## Table of mean nearest-neighbour distances for crystals that contain tungsten

The table below lists the mean nearest-neighbour distances of 15 crystals that contain tungsten, calculated with SevenNet-l3i5+D3(BJ) in SevenNet 0.13.0. The mean atomic mass needs no calculation, since the formula alone fixes it.

| crystal | structure | mean atomic mass (u) | mean nearest-neighbour distance (Å) |
|---|---|---|---|
| WTeSe | P-6m2 | 130.1 | 2.6333 |
| WTeS | P-3m1 | 114.5 | 2.5252 |
| WTeS | P6_3mc | 114.5 | 2.5305 |
| WSe2 | P6_3/mmc | 113.9 | 2.5382 |
| WMoTeSe3 | P3m1 | 107.4 | 2.5723 |
| W2Se3S | P3m1 | 106.1 | 2.4969 |
| WMoSe4 | Cc | 99.3 | 2.5339 |
| WSeS | P-3m1 | 98.3 | 2.4543 |
| WSeS | P-6m2 | 98.3 | 2.4751 |
| W3MoSe4S4 | Cm | 91.0 | 2.4514 |
| W2SeS3 | P3m1 | 90.5 | 2.4314 |
| W4SeS7 | R3m | 86.6 | 2.4180 |
| W3MoS8 | R3m | 75.3 | 2.4067 |
| WN2 | P-6m2 | 70.6 | 1.6379 |
| WMoS4 | R3m | 68.0 | 2.4070 |

Crystals with a larger mean nearest-neighbour distance mostly have a higher mean atomic mass as well. WMoTeSe3 and WTeS (P-3m1) go against this: WMoTeSe3 has a mean nearest-neighbour distance of 2.5723 Å and WTeS (P-3m1) one of 2.5252 Å, but the mean atomic mass is 107.4 u for WMoTeSe3 and 114.5 u for WTeS (P-3m1), so that of WMoTeSe3 is lower. The mean nearest-neighbour distance ranges from 1.6379 Å for WN2 up to 2.6333 Å for WTeSe.